# Calculated substitution energy and change in volume per atom for zinc-doped crystals

Below are 12 zinc-doped crystals. For each, the table gives substitution energy and change in volume per atom as calculated with MACE-MPA-0 in MACE 0.3.16.

| crystal | crystal structure | defect | substitution energy (eV) | change in volume (%) |
|---|---|---|---|---|
| HgPt3 | Cu3Au type | Zn-doped, cell of 32 atoms | −1.5 | −1.180 |
| CdHgS2 | R3m | Zn-doped, cell of 28 atoms | −1.3 | −2.135 |
| InAgS2 | I-42d | Zn-doped, cell of 32 atoms | −0.7 | −1.149 |
| AlCuTe2 | R-3m | Zn-doped, cell of 28 atoms | −0.4 | 0.872 |
| GaAg3 | Cu3Au type | Zn-doped, cell of 32 atoms | −0.1 | −0.370 |
| Pd2SiGe | Pmc2_1 | Zn-doped, cell of 32 atoms | 0.0 | 0.427 |
| Ag3Au | Cu3Au type | Zn-doped, cell of 32 atoms | 0.1 | −0.490 |
| Sc2InN3 | Amm2 | Zn-doped, cell of 24 atoms | 0.3 | −1.396 |
| LiAgF2 | I-42d | Zn-doped, cell of 32 atoms | 1.6 | 1.883 |
| MgGa2O4 | Imma | Zn-doped, cell of 56 atoms | 1.8 | 0.517 |
| V6Ni16Si7 | Fm-3m | Zn-doped, cell of 29 atoms | 2.3 | 0.788 |
| Al2Ga2SiO8 | Cm | Zn-doped, cell of 26 atoms | 5.5 | 2.829 |

Substitution energy and change in volume per atom tend to rise together. Where the substitution energy is higher, the change in volume per atom is mostly larger. An example that breaks the trend is Zn-doped Sc2InN3, whose substitution energy of 0.3 eV is higher than the −0.4 eV of Zn-doped AlCuTe2, but whose change in volume per atom of −1.396 % is smaller than the 0.872 % of Zn-doped AlCuTe2. The defects are neutral. Their energies are for atoms exchanged with the pure elements.